Table of minimum direct gap and electron affinity for sheets that contain selenium

This table collects calculated values of minimum direct gap and electron affinity for 7 sheets that contain selenium. The calculations used PBEsol+D3(BJ) as implemented in SIESTA. The structures used here come from an earlier relaxation with PBE+D3(BJ).

```
crystal            form  minimum direct gap (eV)  electron affinity (eV)
BiSbTe2Se  single layer                     1.18                    4.47
GaSe           4 layers                     1.10                    4.10
SnSeS          2 layers                     1.02                    5.33
InCuP2Se6      2 layers                     0.80                    4.87
GaInSe2        4 layers                     0.74                    4.78
BiSbTeSe2      3 layers                     0.49                    4.90
Sb2Te2Se       3 layers                     0.27                    4.43
```

The minimum direct gap ranges from 0.27 eV for Sb2Te2Se to 1.18 eV for BiSbTe2Se. In these data, the electron affinity and the minimum direct gap appear unrelated. BiSbTe2Se and Sb2Te2Se have nearly the same electron affinity, 4.47 eV and 4.43 eV. Their minimum direct gaps differ clearly, at 1.18 eV and 0.27 eV.